### Crystals of two elements: elastic constant C12, Poisson's ratio and band gap

The table below lists the elastic constant C12, Poisson's ratio and band gap of 17 crystals of two elements. All values were calculated with PBE+D4 in CP2K.

\begin{tabular}{lrrr}
\hline
crystal & C12 (GPa) & Poisson's ratio & band gap (eV) \\
\hline
ZnAu (CsCl type) & 133 & 0.4155 & 0.0 \\
GaSb (zinc blende) & 32 & 0.2913 & 0.0 \\
CuSe (zinc blende) & 75 & 0.4426 & 0.0 \\
InN (zinc blende) & 110 & 0.3238 & 0.0 \\
InP (zinc blende) & 52 & 0.2952 & 0.6 \\
InP (wurtzite) & 48 & 0.2954 & 0.6 \\
SiC (R-3m) & 72 & 0.1654 & 0.7 \\
CdTe (zinc blende) & 35 & 0.3570 & 0.7 \\
BP (wurtzite) & 59 & 0.1220 & 1.0 \\
CuI (wurtzite) & 39 & 0.3506 & 1.2 \\
AlSb (zinc blende) & 40 & 0.2644 & 1.2 \\
AlP (wurtzite) & 60 & 0.2715 & 2.1 \\
Li2Te (antifluorite) & 18 & 0.2179 & 2.4 \\
Li2Se (antifluorite) & 20 & 0.1939 & 2.9 \\
Li2S (antifluorite) & 21 & 0.1821 & 3.4 \\
MgH2 (rutile) & 33 & 0.1977 & 3.7 \\
Li2O (antifluorite) & 19 & 0.1622 & 5.0 \\
\hline
\end{tabular}

Crystals with a larger band gap mostly have a lower elastic constant C12, though this is a tendency and not a strict rule. Compare AlP with GaSb. Although AlP has the larger band gap (2.1 eV versus 0.0 eV), its elastic constant C12 of 60 GPa is higher than the 32 GPa of GaSb. If we separate out the 4 crystals that contain lithium, their mean elastic constant C12 comes to 20 GPa, against 61 GPa for the rest.

The band gaps here come from PBE+D4, which usually gives smaller values than measurement.